The table below covers 10 rhodium vacancies. Its columns give the defect formation energy and density of states near the Fermi level. None of these values was measured. They come from PBE calculations in Quantum ESPRESSO.

| crystal | crystal structure | defect | defect formation energy (eV) | DOS within 0.4 eV of the Fermi level (states/eV per atom) |
|---|---|---|---|---|
| Al2Rh | P4/mmm | Rh vacancy, cell of 23 atoms | 0.7 | 0.4 |
| Al4CuRh | I422 | Rh vacancy, cell of 23 atoms | 2.7 | 0.4 |
| RhPb2 | I4/mcm | Rh vacancy, cell of 23 atoms | 0.2 | 0.6 |
| Rh3IrO8 | C2/m | Rh vacancy (site 2 of 2), cell of 23 atoms | 4.4 | 0.7 |
| MgRh | CsCl type | Rh vacancy, cell of 31 atoms | 0.2 | 0.7 |
| HfRh3 | Cu3Au type | Rh vacancy, cell of 31 atoms | 2.5 | 1.0 |
| Nb3Rh | Pm-3n | Rh vacancy, cell of 31 atoms | 4.5 | 1.0 |
| Rh6GePb | P-6m2 | Rh vacancy (site 1 of 2), cell of 23 atoms | 0.9 | 1.0 |
| RhRu | R-3m | Rh vacancy, cell of 31 atoms | 2.5 | 1.2 |
| Pt2Rh | CdI2 type | Rh vacancy, +1.5% biaxial strain in the (0001) plane, cell of 26 atoms | 1.3 | 1.6 |

There is no clear link between the density of states near the Fermi level and the defect formation energy here.

The defects are neutral. Their energies are for atoms exchanged with the pure elements.